# Bulk modulus and Debye temperature of crystals of space group Cm that contain phosphorus

I calculated the bulk modulus and Debye temperature of 11 crystals of space group Cm that contain phosphorus with MACE-MPA-0, using MACE, and the table lists the results. I did not calculate the mean atomic mass: it follows from the formula alone.

```
crystal        bulk modulus (GPa)  elastic Debye temperature (K)  mean atomic mass (u)
In5As4P                        56                            225                 90.48
AlGa2Sb3As4P2                  51                            235                 74.45
In3AsPN                        70                            248                 77.39
AlSbP2                         40                            252                 52.67
Ga5As4P                        69                            319                 67.93
Al4Ga4As5PN2                   76                            344                 51.28
Ga7InAs3P5                     75                            347                 61.41
Al5As4P                        87                            386                 46.56
Sc2AlGa3P3N3                   86                            394                 38.42
TaNbWAsP2                     238                            454                 99.09
TaNb2AsP2                     207                            474                 83.94
```

I find the highest Debye temperature for TaNb2AsP2 and the lowest for In5As4P, at 474 K and 225 K respectively. On the whole, the Debye temperature is higher where the bulk modulus is higher. The Debye temperature of In5As4P is lower than that of AlSbP2 (225 K against 252 K), even though In5As4P has the higher bulk modulus (56 GPa against 40 GPa). Averaged over the 3 crystals that contain indium, the Debye temperature comes to 273 K, against 357 K for the rest. In the series Al5As4P 386 K, Ga5As4P 319 K, In5As4P 225 K a single element is replaced by the next one down its group each time, and each replacement lowers the Debye temperature.